### Point defects in crystals that contain nitrogen compared by maximum gap near the Fermi level, defect formation energy and outward shift of the neighbours

We calculate the maximum gap near the Fermi level, defect formation energy and outward shift of the neighbours of 17 point defects in crystals that contain nitrogen. We use PBEsol and run the calculations in VASP 6.6.1. The table below shows the results.

<table>
<tr><th>crystal</th><th>crystal structure</th><th>defect</th><th>max. gap near the Fermi level (eV)</th><th>defect formation energy (eV)</th><th>mean outward shift of neighbours (Å)</th></tr>
<tr><td>GaAlN2</td><td>P3m1</td><td>Al-on-Ga antisite, +0.5% biaxial strain in the (0001) plane, cell of 36 atoms</td><td>2.927</td><td>−1.8</td><td>−0.04</td></tr>
<tr><td>Si3GeSn2N8</td><td>Pm</td><td>Ge-on-Si antisite (site 3 of 3), cell of 28 atoms</td><td>1.895</td><td>2.2</td><td>0.08</td></tr>
<tr><td>MgGeN2</td><td>P3m1</td><td>Mg-on-Ge antisite, cell of 36 atoms</td><td>0.656</td><td>0.5</td><td>0.08</td></tr>
<tr><td>LiMgN</td><td>Pnma</td><td>Mg vacancy, cell of 23 atoms</td><td>2.192</td><td>3.9</td><td>−0.01</td></tr>
<tr><td>ScAlInN3</td><td>P3m1</td><td>N vacancy (next to 3 In and 3 Sc), −1.5% biaxial strain in the (0001) plane, cell of 23 atoms</td><td>1.159</td><td>2.7</td><td>0.00</td></tr>
<tr><td>Al3Ga2BN6</td><td>P31m</td><td>Al-on-Ga antisite, cell of 36 atoms</td><td>3.494</td><td>−1.7</td><td>−0.05</td></tr>
<tr><td>Ga2CdGeN4</td><td>I-4</td><td>Ga vacancy (site 1 of 2), cell of 31 atoms</td><td>0.440</td><td>7.0</td><td>0.34</td></tr>
<tr><td>AlGa5N6</td><td>P31m</td><td>Ga vacancy (site 1 of 2), cell of 35 atoms</td><td>1.688</td><td>7.6</td><td>0.20</td></tr>
<tr><td>Ge2SiN4</td><td>P2_1/m</td><td>Si vacancy, cell of 27 atoms</td><td>2.052</td><td>11.8</td><td>0.06</td></tr>
<tr><td>AlGa2N3</td><td>Cm</td><td>Al-on-Ga antisite (site 3 of 4), cell of 24 atoms</td><td>2.713</td><td>−1.8</td><td>−0.04</td></tr>
<tr><td>ScAlGa2N4</td><td>P-42m</td><td>Sc-on-Al antisite, cell of 32 atoms</td><td>2.505</td><td>−0.2</td><td>0.15</td></tr>
<tr><td>Mg2SiSnN4</td><td>I-4</td><td>Sn-on-Si antisite, cell of 32 atoms</td><td>1.983</td><td>3.8</td><td>0.26</td></tr>
<tr><td>AlIn2N3</td><td>P3m1</td><td>Al-on-In antisite (site 1 of 2), cell of 24 atoms</td><td>0.474</td><td>−2.9</td><td>−0.19</td></tr>
<tr><td>MgSe3N</td><td>–</td><td>Mg vacancy, sheet, cell of 29 atoms</td><td>0.558</td><td>3.1</td><td>−0.01</td></tr>
<tr><td>Al2GaIn2N5</td><td>R3m</td><td>Al-on-In antisite (site 1 of 2), cell of 30 atoms</td><td>0.790</td><td>−3.3</td><td>−0.20</td></tr>
<tr><td>MgSiN2</td><td>I-42d</td><td>Mg vacancy, cell of 31 atoms</td><td>2.529</td><td>5.9</td><td>0.16</td></tr>
<tr><td>Zr3Si3N8</td><td>R3</td><td>N vacancy (next to 1 Si), cell of 27 atoms</td><td>1.394</td><td>3.3</td><td>−0.09</td></tr>
</table>

The defect formation energy of the Si vacancy in Ge2SiN4 is 11.8 eV. This is the highest value here. The lowest value belongs to the Al-on-In antisite in Al2GaIn2N5, at −3.3 eV. The table shows a trend. The outward shift of the neighbours is usually larger in crystals whose defect formation energy is higher. The Sc-on-Al antisite in ScAlGa2N4 has a defect formation energy of −0.2 eV and an outward shift of the neighbours of 0.15 Å. The Mg vacancy in LiMgN has a higher defect formation energy, 3.9 eV. Its outward shift of the neighbours, −0.01 Å, is nonetheless smaller. This pair goes against the trend. The mean defect formation energy is −0.2 eV for the 8 crystals that contain aluminium and 4.6 eV for all others.